**Band gap and density for crystals that contain sulfur**

We calculated the band gap and density for 18 crystals that contain sulfur with vdW-DF-cx in SIESTA, and the results are listed below. The mean atomic mass is worked out from the formula, not from the calculations.

| crystal | structure | mean atomic mass (u) | band gap (eV) | density (g/cm³) |
|---|---|---|---|---|
| AlCuS2 | I-42d | 39 | 1.99 | 3.45 |
| ZrS2 | P4_2/nmc | 52 | 0.71 | 4.23 |
| GaInS2 | P-6m2 | 62 | 0.99 | 4.31 |
| Zn5SeS4 | R3m | 53 | 1.75 | 4.42 |
| NbS2 | P6_3/mmc | 52 | 0.00 | 4.54 |
| ZnCuAgSnS4 | I-4 | 60 | 0.00 | 4.66 |
| Zn5TeSeS3 | Imm2 | 63 | 1.08 | 4.69 |
| ZnAg2SnS4 | I-4 | 66 | 0.43 | 4.81 |
| Cd6TeSe2S3 | P31m | 88 | 0.59 | 5.20 |
| InS | C2/m | 73 | 0.24 | 5.38 |
| YBi2SbS6 | Cm | 82 | 0.96 | 5.38 |
| ZrHfSe3S3 | Pm | 75 | 0.18 | 5.80 |
| WSnS4 | P-6m2 | 72 | 0.00 | 6.07 |
| VW2MoS8 | Pmm2 | 64 | 0.00 | 6.14 |
| Na2Hg2CS | P-6m2 | 82 | 0.00 | 6.72 |
| Bi4SeS5 | P2_1/m | 108 | 0.93 | 7.15 |
| HgSnPb3S5 | I4mm | 110 | 0.00 | 7.29 |
| WSeS | Cm | 98 | 0.90 | 8.52 |

As a general tendency, the mean atomic mass is higher where the density is higher. Here is one case that does not fit: the density is 6.14 g/cm³ for VW2MoS8 and 5.20 g/cm³ for Cd6TeSe2S3, while the mean atomic mass is 64 u for VW2MoS8 and 88 u for Cd6TeSe2S3, so VW2MoS8 has the lower mean atomic mass of the two.

Why is Cd6TeSe2S3 the less dense of the two, even though its atoms are heavier? Each atom takes up more room: 28.12 Å³ against 17.38 Å³ for VW2MoS8. Density is the mean atomic mass divided by the volume per atom, so the extra room more than makes up for the extra mass. A further exception shows up when we compare WSnS4 with YBi2SbS6. Even though WSnS4 has the higher density of the two (6.07 g/cm³ versus 5.38 g/cm³), the mean atomic mass of WSnS4 is lower, with 72 u while YBi2SbS6 reaches 82 u. You might expect the crystal with heavier atoms to be denser. For YBi2SbS6 and WSnS4 it goes the other way, because the atoms of YBi2SbS6 take up more room (25.34 Å³ against 19.64 Å³). Density is simply mean atomic mass divided by volume per atom, so the volume wins here. On average, the density is 6.91 g/cm³ for the 3 crystals that contain tungsten and 5.20 g/cm³ for the remaining ones. Of all the crystals in the table, WSeS has the highest density, 8.52 g/cm³, and AlCuS2 has the lowest, 3.45 g/cm³.